Listed are 7 films that contain palladium and their work function and density of states near the Fermi level. The calculations used PBEsol and were carried out in SIESTA 5.4.2. The structures come from an earlier relaxation with r2SCAN.

| crystal | crystal structure | film | work function (eV) | DOS within 0.2 eV of the Fermi level (states/eV per atom) |
|---|---|---|---|---|
| PdPt2(110) | I4/mmm | 9.8 Å | 5.521 | 1.8 |
| PdPt(110) | P4/mmm | 9.7 Å | 5.424 | 1.8 |
| PdPtSi2(010) | Pmn2_1 | 11.1 Å | 4.820 | 0.3 |
| Pd8Mo(110) | I4/mmm | 5.8 Å | 4.896 | 0.8 |
| Pd4Se(001) | P-42_1c | 11.3 Å | 4.691 | 0.7 |
| Pd2As(10-10) | P-62m | 17.3 Å | 4.823 | 0.5 |
| Lu2Pd2Pb(100) | P4/mbm | 7.7 Å | 3.211 | 0.6 |

In most pairs of crystals, the one with the larger work function also has the higher density of states near the Fermi level. Not every crystal fits. PdPtSi2(010) has the larger work function (4.820 eV, against 3.211 eV for Lu2Pd2Pb(100)) but the lower density of states near the Fermi level (0.3 states/eV per atom, against 0.6 states/eV per atom). The work function ranges from 3.211 eV for Lu2Pd2Pb(100) to 5.521 eV for PdPt2(110). The 3 crystals that contain platinum have a mean work function of 5.255 eV. For the others, the mean is 4.405 eV.